# Calculated Drude plasma energy, Fermi velocity and density for a set of crystals of three elements

The table lists the Drude plasma energy, Fermi velocity and density of 10 crystals of three elements, calculated at the PBE level with VASP.

| crystal | structure | Drude plasma energy (eV) | mean Fermi velocity (×10⁵ m/s) | density (g/cm³) |
|---|---|---|---|---|
| HfCoSi | half-Heusler | 3.014 | 1.77 | 9.1 |
| Co2NiRu | Pmm2 | 4.699 | 2.29 | 9.9 |
| AlRu2W | Heusler | 3.935 | 2.47 | 12.0 |
| Ti2AlRh | P4/mmm | 4.237 | 2.82 | 6.0 |
| NiCuRu | P3m1 | 5.876 | 2.94 | 9.9 |
| Al2CoCu | R3m | 5.469 | 3.19 | 5.4 |
| MnInNi2 | Heusler | 6.080 | 4.66 | 8.6 |
| Al2NiCu | Imm2 | 6.406 | 6.56 | 5.6 |
| Ag2PdSn | Heusler | 6.683 | 8.97 | 9.9 |
| Li2AlAg | F-43m | 7.491 | 9.87 | 3.9 |

The highest Fermi velocity in the table, 9.87 ×10⁵ m/s, belongs to Li2AlAg, and the lowest, 1.77 ×10⁵ m/s, to HfCoSi. With some exceptions, the crystals with a higher Fermi velocity also show a higher Drude plasma energy. A counterexample is given by AlRu2W and Co2NiRu. With a Fermi velocity of 2.47 ×10⁵ m/s, AlRu2W exceeds Co2NiRu (2.29 ×10⁵ m/s) in this respect, but its Drude plasma energy, 3.935 eV, is lower than the 4.699 eV found for Co2NiRu. Averaged over the 3 crystals that contain cobalt, the Fermi velocity is 2.42 ×10⁵ m/s. The other crystals average 5.47 ×10⁵ m/s.